Using MACE, the shear modulus and elastic constant C13 were calculated at the MACE-MPA-0 level for 11 crystals that contain germanium, and the values are summarised in the following table.

| crystal | structure | shear modulus (GPa) | C13 (GPa) |
|---|---|---|---|
| Pd3Pt3Si2Ge | P-6 | 45.36 | 156.0 |
| GaFe6Ge2 | P-62m | 36.85 | 129.3 |
| ScTaGe2O8 | I-4 | 78.55 | 123.3 |
| YMn2Ge2C | P4/mmm | 72.90 | 86.0 |
| ZnGeO3 | R-3 | 46.92 | 82.2 |
| NbGe2Sn | P-4m2 | 4.17 | 54.8 |
| Si5Ge5Pb2 | P3m1 | 26.03 | 41.8 |
| Si4Ge7Sn3 | R3m | 27.90 | 41.0 |
| Ge2SnTeSe2 | P3m1 | 13.30 | 21.9 |
| MgGeSbN | P3m1 | 24.48 | 21.9 |
| BaIrGe | P4/nmm | 16.52 | 10.1 |

In general, the shear modulus tends to be higher where the elastic constant C13 is higher. NbGe2Sn and MgGeSbN depart from this pattern: with 54.8 GPa against 21.9 GPa, NbGe2Sn has the higher elastic constant C13, yet its shear modulus of 4.17 GPa is lower than the 24.48 GPa found for MgGeSbN. The 3 crystals that contain tin have a mean shear modulus of 15.12 GPa, compared with 43.45 GPa for the remainder.